## Formation energy and Fermi velocity of crystals that contain silver

The formation energy and Fermi velocity of 9 crystals that contain silver are tabulated below. I obtained them from calculations with SCAN, carried out in VASP 6.6.1.

| crystal | formation energy (eV/atom) | mean Fermi velocity (×10⁵ m/s) |
|---|---|---|
| TaAg (Cmmm) | 0.35 | 6.0 |
| NbAg (Cmmm) | 0.25 | 5.8 |
| Ni2AgSn (F-43m) | 0.16 | 6.2 |
| AgAu2Sn (F-43m) | 0.01 | 9.7 |
| Ni2AgSn (Heusler) | 0.00 | 6.6 |
| LiAg2Sn (Heusler) | −0.24 | 12.3 |
| AgPd2Sn (F-43m) | −0.26 | 9.9 |
| Al2NiAg (Heusler) | −0.38 | 11.3 |
| Li2AgSb (Heusler) | −0.43 | 6.8 |

LiAg2Sn has the highest Fermi velocity in the table, at 12.3 ×10⁵ m/s, and NbAg the lowest Fermi velocity, at 5.8 ×10⁵ m/s. Crystals with a higher formation energy tend to have a lower Fermi velocity, though not in every case. Not every crystal fits. Compared with Li2AgSb, LiAg2Sn has a higher formation energy (−0.24 eV/atom versus −0.43 eV/atom) but a higher Fermi velocity (12.3 ×10⁵ m/s versus 6.8 ×10⁵ m/s).